## Crystals of space group Pm-3m that contain oxygen compared by density, lattice parameter a and band gap

Here we turn to 10 crystals of space group Pm-3m that contain oxygen. Their density, lattice parameter a and band gap, as calculated with LDA in Quantum ESPRESSO, are listed in the table that follows. Only the mean atomic mass stands apart from the calculated values, because it is determined by the formula.

```
crystal,density (g/cm³),a (Å),band gap (eV),mean atomic mass (u)
Mg4Se3O,4.18,5.182,1.462,43.77
K3ClO,2.27,4.978,0.891,33.75
Sr3MgO4,4.88,4.925,2.202,43.90
BaCd3O4,7.61,4.898,0.000,67.32
SrMg3O4,4.06,4.512,2.152,28.07
Na3ClO,2.36,4.393,2.162,24.08
NbO,7.51,4.164,0.000,54.45
TaO,13.60,4.163,0.000,98.47
VO,5.87,3.843,0.000,33.47
Li3ClO,2.23,3.773,4.688,14.45
```

If we separate out the 3 crystals that contain chlorine, their mean band gap comes to 2.580 eV, compared with 0.831 eV for the others. We can see a general tendency here: where the band gap is larger, the density is mostly lower. Sr3MgO4 is one case that doesn't fit. Its band gap of 2.202 eV is larger than the 0.891 eV of K3ClO. Its density of 4.88 g/cm³ is higher than the 2.27 g/cm³ of K3ClO. Calculations with LDA usually give slightly too small volumes and hence slightly too high densities.